Table: mean nearest-neighbour distance and density of crystals that contain cadmium

Calculated mean nearest-neighbour distance and density for 14 crystals that contain cadmium are tabulated here. Method: rev-vdW-DF2, program: VASP.

```
crystal    structure  mean nearest-neighbour distance (Å)  density (g/cm³)
CdSiF6        P4/mmm                                 1.85              3.0
Cd2SO4          P2/c                                 1.73              4.6
Mg2CdGeO4       P4mm                                 2.07              4.8
CdGeSe2          R3m                                 2.61              5.1
CdSnI3Br          Cm                                 2.97              5.2
ZnCdSe2        P-3m1                                 2.57              5.4
MgCdSn2O4         Pm                                 2.09              5.4
CdPb2Br6        P3m1                                 2.97              5.6
CdS        NiAs type                                 2.75              5.8
CdSn5Se6        Cmm2                                 2.87              5.9
CdSn3Se4        P4mm                                 2.80              6.0
CdCuSn2O4       P4mm                                 2.14              6.1
CdSnTeS          R3m                                 2.89              6.2
Cd2Bi2Te5      P-3m1                                 2.98              7.0
```

The mean nearest-neighbour distance and the density tend to rise together, with some exceptions. Not every pair follows this. For CdSnI3Br the mean nearest-neighbour distance is 2.97 Å, for CdCuSn2O4 it is 2.14 Å, yet the density of CdSnI3Br, at 5.2 g/cm³, is lower than the 6.1 g/cm³ of CdCuSn2O4.